### The c-axis product of resistivity and mean free path and c-axis phonon-limited resistivity at 300 K of crystals of space group P4/nmm

The table below lists the c-axis product of resistivity and mean free path and c-axis phonon-limited resistivity at 300 K of 8 crystals of space group P4/nmm, calculated with r2SCAN in the unnamed code.

```
crystal  c-axis product of resistivity and mean free path (×10⁻¹⁶ Ω m²)  c-axis phonon-limited resistivity at 300 K (μΩ cm)
TaSiP                                                            38.210                                                  54
RhRu                                                              5.182                                                  11
ScHfAl                                                           24.413                                                 112
BaMgGa                                                          231.090                                                 550
PdRu                                                             10.749                                                  18
TaSiAs                                                           28.269                                                  42
PtRh                                                              5.933                                                  10
TaSiSb                                                           49.207                                                  40
```

In general, a larger c-axis product of resistivity and mean free path goes with a higher c-axis phonon-limited resistivity at 300 K, although the trend is not strict. One counterexample is TaSiSb, whose c-axis product of resistivity and mean free path of 49.207 ×10⁻¹⁶ Ω m² is larger than that of ScHfAl (24.413 ×10⁻¹⁶ Ω m²). Its c-axis phonon-limited resistivity at 300 K of 40 μΩ cm is nevertheless lower than the 112 μΩ cm found for ScHfAl.

Along TaSiP 38.210 ×10⁻¹⁶ Ω m², TaSiAs 28.269 ×10⁻¹⁶ Ω m², TaSiSb 49.207 ×10⁻¹⁶ Ω m², where only one element changes down its group, the c-axis product of resistivity and mean free path follows no single direction. Among these crystals, BaMgGa has the largest c-axis product of resistivity and mean free path, at 231.090 ×10⁻¹⁶ Ω m², and RhRu the smallest, at 5.182 ×10⁻¹⁶ Ω m².